This table gives calculated electron affinity and minimum direct gap for 6 films that contain phosphorus. The method is LDA, and the calculations were done in PySCF 2.15.1. The structures come from an earlier relaxation with PBEsol.

```
crystal         crystal structure    film  electron affinity (eV)  minimum direct gap (eV)
Al2InAs2P(100)              I-4m2  10.1 Å                   4.609                     1.11
In3As2P(110)               C222_1  17.1 Å                   4.197                     0.76
AlIn4P5(11-20)                R3m   4.1 Å                   3.918                     2.01
Al2InAsP2(100)               Imm2   8.0 Å                   4.446                     1.54
Al5As4P(100)                 Imm2   6.0 Å                   5.380                     0.49
GaP(110)              zinc blende   7.7 Å                   4.391                     1.74
```

As a rule here, the electron affinity is smaller in crystals whose minimum direct gap is larger. Compare Al2InAsP2(100) with In3As2P(110). With 1.54 eV against 0.76 eV, Al2InAsP2(100) has the larger minimum direct gap. Its electron affinity, however, is larger, at 4.446 eV against 4.197 eV. The electron affinity is largest for Al5As4P(100), at 5.380 eV, and smallest for AlIn4P5(11-20), at 3.918 eV.